# Computed band gaps for crystals of space group Imm2

Using RPBE in GPAW 26.7.0, we calculated the band gaps of 10 crystals of space group Imm2, and the results are collected in the table below. The structures used here come from an earlier relaxation with PBE, a different method from the one used for the values. The figure for mean atomic mass is no product of the calculations: the formula fixes it.

\begin{tabular}{lrr}
\hline
crystal & band gap (eV) & mean atomic mass (u) \\
\hline
Rb2SnI4Br2 & 0.511 & 106.34 \\
Mg3ZnO4 & 2.560 & 25.29 \\
ZrHfW2Mo2 & 0.000 & 138.22 \\
TiAl2Co2W & 0.000 & 67.26 \\
KNaLa2Ti4O12 & 2.173 & 36.17 \\
LiRh3 & 0.000 & 78.92 \\
HfTa3NbC5 & 0.000 & 87.43 \\
Zn3Se2S & 1.510 & 64.36 \\
Si4Ge5Sn & 0.350 & 59.42 \\
Mg3Se2S & 2.861 & 43.82 \\
\hline
\end{tabular}

As a loose trend, the band gap is smaller in those crystals whose mean atomic mass is higher. One pair that breaks the pattern is Rb2SnI4Br2 and TiAl2Co2W. Although Rb2SnI4Br2 has a higher mean atomic mass (106.34 u, compared with 67.26 u for TiAl2Co2W), its band gap is larger (0.511 eV, compared with 0.000 eV).